This section treats 10 point defects in crystals that contain oxygen. The table gives their gap between filled and empty levels, maximum atomic spin moment and outward shift of the neighbours, each computed with PBEsol in VASP.

```
crystal,crystal structure,defect,gap between filled and empty levels (eV),max. spin moment of an atom (μB),mean outward shift of neighbours (Å)
Na2LiN3O6,Imm2,"N vacancy (2-fold site), cell of 23 atoms",0.34,0.415,-0.5
TiSi2O6,C222,"Ti vacancy, cell of 35 atoms",0.23,0.711,-0.1
Zn3BeO4,I-42m,"Zn vacancy (site 1 of 2), cell of 31 atoms",0.21,0.361,0.2
HfTiAl4O10,Amm2,"Al vacancy (site 1 of 2), cell of 47 atoms",0.16,0.531,0.2
AlGaIn2O6,Cm,"In vacancy (4-fold site), cell of 29 atoms",0.07,0.606,-0.1
AlInO3,R32,"In vacancy, cell of 39 atoms",0.05,0.369,0.1
InCuO2,P6_3/mmc,"In vacancy, cell of 31 atoms",0.00,0.225,0.2
MgGaInO4,R3m,"Mg vacancy, cell of 27 atoms",0.00,0.366,0.1
Mg4ZnCdO6,Cm,"Mg vacancy (site 1 of 4), cell of 35 atoms",0.00,0.304,0.3
TiCd2SnO6,R3,"Cd vacancy (site 1 of 2), cell of 39 atoms",0.00,0.153,0.1
```

Crystals with a larger maximum atomic spin moment mostly have a larger gap between filled and empty levels as well. Compare the In vacancy in AlGaIn2O6 with the N vacancy in Na2LiN3O6. The maximum atomic spin moment of the In vacancy in AlGaIn2O6 is larger (0.606 μB against 0.415 μB), while its gap between filled and empty levels is smaller (0.07 eV against 0.34 eV). The Zn vacancy in Zn3BeO4 and the Mg vacancy in MgGaInO4 have nearly the same maximum atomic spin moment, 0.361 μB and 0.366 μB, yet their gap between filled and empty levels differs clearly: 0.21 eV against 0.00 eV. A mean gap between filled and empty levels of 0.03 eV characterizes the 4 crystals that contain indium, compared with 0.16 eV for the others.